### Density and volume per atom calculated for crystals that contain aluminium

The following table gives the density and volume per atom of 18 crystals that contain aluminium, as calculated in UPET with PET-OMAD-S+D3(BJ). The mean atomic mass column follows from the chemical formula and does not depend on the calculations.

```
crystal             density (g/cm³)  volume per atom (Å³)  mean atomic mass (u)
CaAl2S4 (spinel)               2.62                  20.1                    32
AlGa4P5 (R3m)                  3.90                  19.6                    46
Al3In2As5 (R3m)                4.70                  24.2                    69
AlIn3Sb4 (Pmm2)                5.58                  31.9                   107
ScAlGa2N4 (Pm)                 4.80                  11.6                    33
Al3GaO6 (R3)                   4.70                   8.7                    25
YScAlN3 (Imm2)                 5.04                  11.1                    34
Al2GaN3 (R3)                   4.33                  10.6                    28
GaAlN2 (Cm)                    4.82                  10.7                    31
LiAlO2 (R-3m)                  3.51                   7.8                    16
TaAlPb2O6 (P4/mmm)             9.99                  11.9                    72
Al3AsP2 (P3m1)                 2.91                  20.7                    36
AlB7N8 (Fmm2)                  2.43                   9.2                    13
AlGa2N3 (P3m1)                 5.30                  10.9                    35
Sc2AlGaS6 (R3)                 3.38                  18.6                    38
AlGaIn2O6 (R3)                 6.54                  10.7                    42
AlB2N3 (I-4m2)                 3.50                   7.2                    15
Al5In3N8 (P3m1)                5.09                  12.1                    37
```

At the upper end of the volume per atom values is AlIn3Sb4, with 31.9 Å³. At the lower end is AlB2N3, with 7.2 Å³. In most cases, a higher mean atomic mass goes together with a larger volume per atom. One exception: AlGaIn2O6 has a higher mean atomic mass than CaAl2S4 (42 u against 32 u), while the volume per atom of AlGaIn2O6 is smaller (10.7 Å³ against 20.1 Å³). Averaged over the 8 crystals that contain nitrogen, the volume per atom is 10.4 Å³, compared with 17.4 Å³ for the rest. Calculations of this kind do not show whether all of these crystals can be made, and some of them exist only on paper.